Calculated mean nearest-neighbour distance and surface energy for films with (11-20) faces

The table below lists the mean nearest-neighbour distance and surface energy of 9 films with (11-20) faces, calculated with LDA in CP2K.

```
crystal            crystal structure    film  mean nearest-neighbour distance (Å)  surface energy (J/m²)
HgZnTe2(11-20)                   R3m   6.7 Å                                2.627                   0.32
Ga2AsP(11-20)                   P3m1   3.9 Å                                2.300                   0.68
CdZnS2(11-20)                    R3m   5.9 Å                                2.330                   0.54
Cd2SeS(11-20)                   P3m1   4.2 Å                                2.470                   0.40
VN(11-20)                    WC type   8.1 Å                                1.964                   4.02
NiCu(11-20)                     R-3m   7.4 Å                                2.372                   2.65
NiS(11-20)                       R3m  18.8 Å                                2.174                   1.04
CoNiSi4(11-20)                  R-3m   7.6 Å                                2.279                   1.89
Cd2HgTe2Se(11-20)               P3m1   9.0 Å                                2.676                   0.30
```

The largest mean nearest-neighbour distance here is that of Cd2HgTe2Se(11-20), 2.676 Å, and the smallest is found for VN(11-20), 1.964 Å. There is a general tendency for the surface energy to fall as the mean nearest-neighbour distance rises: a larger mean nearest-neighbour distance mostly goes with a lower surface energy. NiCu(11-20) and Ga2AsP(11-20) go against this tendency. The mean nearest-neighbour distance is larger for NiCu(11-20) (2.372 Å) than for Ga2AsP(11-20) (2.300 Å), whereas the surface energy of NiCu(11-20), 2.65 J/m², is higher than that of Ga2AsP(11-20), 0.68 J/m².